This table collects calculated Drude plasma energy and lattice parameter a for 7 crystals with the Heusler structure. The calculations were carried out in VASP 6.6.1 with PBE. It should be said that the mean atomic mass is taken from the formula and is not an output of the calculations.

| crystal | Drude plasma energy (eV) | a (Å) | mean atomic mass (u) |
|---|---|---|---|
| LiGa2Rh | 7.2 | 6.0816 | 62.32 |
| LiAl2Rh | 7.1 | 6.0334 | 40.95 |
| LiIn2Rh | 6.8 | 6.5270 | 84.87 |
| SrCaCd2 | 5.0 | 7.9227 | 88.13 |
| ScCdAg2 | 5.0 | 6.7799 | 93.28 |
| Al2RhIr | 4.7 | 6.0194 | 87.27 |
| Sr2CdHg | 4.6 | 8.0857 | 122.06 |

The data suggest that the Drude plasma energy tends to decrease as the mean atomic mass increases, even if not every crystal follows this. ScCdAg2 goes against this. Its mean atomic mass is higher than that of Al2RhIr (93.28 u against 87.27 u), yet its Drude plasma energy is higher (5.0 eV against 4.7 eV). If the table is split into the 3 crystals that contain lithium and the remainder, the mean Drude plasma energy is 7.0 eV for the first group and 4.8 eV for the second.